Results for maximum atomic spin moments of crystals that contain chromium

For 8 crystals that contain chromium, the maximum atomic spin moments were calculated with HSE06 using VASP 6.6.1, and the values are given below. All calculations were performed on structures previously relaxed with PBEsol. It should be kept in mind that the mean atomic mass is given by the formula alone.

```
crystal,structure,mean atomic mass (u),max. spin moment of an atom (μB)
RbKCrF6,F-43m,32,2.1
MnCr3Se4,P2/m,66,4.3
Cr2HgS4,spinel,62,3.0
KCrP2O7,C2,24,2.9
Cr2AlCuTe6,R3,96,3.3
CrInBr3,P2_1/c,81,3.7
HfCrCuSe4,P2/m,87,3.1
Cr2O3,R-3c,30,2.8
```

The largest maximum atomic spin moment in the table is found for MnCr3Se4 (4.3 μB), the smallest for RbKCrF6 (2.1 μB). Crystals with a higher mean atomic mass tend to have a larger maximum atomic spin moment as well. One exception is given by RbKCrF6, whose mean atomic mass (32 u) is higher than that of KCrP2O7 (24 u) while its maximum atomic spin moment (2.1 μB) is smaller than that of KCrP2O7 (2.9 μB).